Calculated lattice parameter a and density of crystals of space group Fm-3m that contain oxygen

For 16 crystals of space group Fm-3m that contain oxygen, the lattice parameter a and density were calculated with SevenNet-0+D3(BJ) using SevenNet 0.13.0, and the results are given below. The mean atomic mass requires no calculation beyond the formula itself.

```
crystal    mean atomic mass (u)  a (Å)  density (g/cm³)
NaCeTi2O6                    35  7.733              5.1
Ba2YNbO6                     55  8.516              5.9
Sr2ZrHfO6                    54  8.295              6.3
Sr2HfTiO6                    50  8.032              6.4
NbAlPb2O6                    63  7.891              8.5
Ba2TaAlO6                    58  8.007              7.5
Ba2ZrHfO6                    64  8.411              7.1
TiSnPb2O6                    68  8.048              8.6
Ba2TaBiO6                    76  8.642              7.8
NaLaTi2O6                    35  7.753              5.0
Sr2TaAlO6                    48  7.811              6.7
Ba2NbAlO6                    49  8.023              6.3
NaLaSn2O6                    50  8.098              6.2
Ba2TiPbO6                    63  8.308              7.2
SrTi2PbO6                    49  7.861              6.7
NaScTi2O6                    26  7.634              3.9
```

In this table, lattice parameter a and mean atomic mass tend to rise together. The tendency does not hold for Ba2YNbO6 and TiSnPb2O6. With 8.516 Å against 8.048 Å, Ba2YNbO6 leads in lattice parameter a, while its mean atomic mass of 55 u is lower than the 68 u of TiSnPb2O6. A mean lattice parameter a of 8.318 Å holds for the 6 crystals that contain barium, and a mean of 7.916 Å for all others. Of all entries, Ba2TaBiO6 has the largest lattice parameter a, 8.642 Å, and NaScTi2O6 the smallest, 7.634 Å.